# Data: electron affinity, minimum direct gap and ionisation energy of films that contain tin

The following 6 films that contain tin are listed with their electron affinity, minimum direct gap and ionisation energy, as calculated in CP2K 2026.2 with PBE+D3(BJ).

```
crystal         crystal structure             film  electron affinity (eV)  minimum direct gap (eV)  ionisation energy (eV)
SnO2(100)                  rutile            4.8 Å                     6.6                      1.7                     8.1
GeSnO4(100)               P-42_1m            9.2 Å                     6.7                      1.3                     8.0
GeSn(001)                    Pmma  6.3 Å, H-capped                     4.4                      0.6                     5.0
GeSn3(11-20)                 P3m1  9.1 Å, H-capped                     4.0                      0.8                     4.8
GeSnPbC(11-20)                R3m            8.1 Å                     4.0                      0.3                     4.3
Mg2Sn(111)           antifluorite            3.9 Å                     3.4                      0.7                     3.8
```

SnO2(100) has the highest ionisation energy in the table (8.1 eV), Mg2Sn(111) the lowest (3.8 eV). As a tendency, electron affinity is larger in crystals whose ionisation energy is higher. Against the tendency: ionisation energy 8.1 eV for SnO2(100) and 8.0 eV for GeSnO4(100), electron affinity 6.6 eV and 6.7 eV. The electron affinity of SnO2(100) is thus smaller despite its higher ionisation energy.